### Mean nearest-neighbour distance and density for a set of crystals of three elements

For 9 crystals of three elements, we calculated mean nearest-neighbour distance and density with PET-OMat-S, using UPET 0.3.1. The results are given in the following table. The mean atomic mass listed in the table is not a calculated result. It follows directly from the chemical formula.

| crystal | structure | mean nearest-neighbour distance (Å) | density (g/cm³) | mean atomic mass (u) |
|---|---|---|---|---|
| TiVC2 | R-3m | 2.109 | 5.3 | 30.71 |
| YInPt | P-62m | 2.893 | 10.0 | 132.94 |
| Ni2RuSi3 | P-4m2 | 2.342 | 6.2 | 50.45 |
| Fe2Pd9Pt | P4/mmm | 2.718 | 11.8 | 105.38 |
| Li8CrO6 | R-3 | 1.927 | 2.7 | 13.57 |
| Mn2NiS4 | spinel | 2.219 | 4.5 | 42.40 |
| Sn2Bi2O7 | Fd-3m | 2.157 | 8.2 | 69.76 |
| Ga2In3Pt3 | Pmm2 | 2.685 | 10.8 | 133.64 |
| SrMg2Sb2 | P-3m1 | 2.999 | 4.1 | 75.95 |

When the crystals are compared pairwise, the one with the higher mean atomic mass mostly has the larger mean nearest-neighbour distance too. An exception is found in Ga2In3Pt3 and SrMg2Sb2. The mean atomic mass is 133.64 u for Ga2In3Pt3 and 75.95 u for SrMg2Sb2, so Ga2In3Pt3 has the higher mean atomic mass, while its mean nearest-neighbour distance, 2.685 Å, is smaller than that of SrMg2Sb2, 2.999 Å. Among these crystals, SrMg2Sb2 has the largest mean nearest-neighbour distance (2.999 Å), while Li8CrO6 has the smallest (1.927 Å).